Elastic constant C11 and density in a set of crystals that contain bromine

In the following table I have gathered the elastic constant C11 and density of 10 crystals that contain bromine, which were obtained from PET-OMat-S calculations carried out in UPET 0.3.1.

| crystal | structure | C11 (GPa) | density (g/cm³) |
|---|---|---|---|
| NiAgAsBr | R3m | 67.19 | 6.62 |
| Cd2SbBr | R-3m | 35.90 | 6.05 |
| Cu2Br3 | R-3c | 39.08 | 5.52 |
| Cs2HgPbBr6 | P4/mmm | 38.37 | 4.78 |
| CsRbSnBr6 | F-43m | 11.41 | 3.91 |
| RbTiPBr2 | P-6m2 | 46.66 | 3.54 |
| RbYBr2Cl2 | R3m | 14.76 | 3.39 |
| Cs4PBr | R-3m | 12.73 | 3.27 |
| YBr3 | ReO3 type | 74.77 | 3.13 |
| Na5BrCl4 | I4/mmm | 38.51 | 2.32 |

Of all the crystals in the table, YBr3 has the highest elastic constant C11 at 74.77 GPa, while CsRbSnBr6 has the lowest elastic constant C11 at 11.41 GPa. Knowing the density of a crystal in this table does not give a clear indication of its elastic constant C11. Among the 3 crystals that contain caesium, the elastic constant C11 averages 20.84 GPa, whereas the other crystals average 45.27 GPa.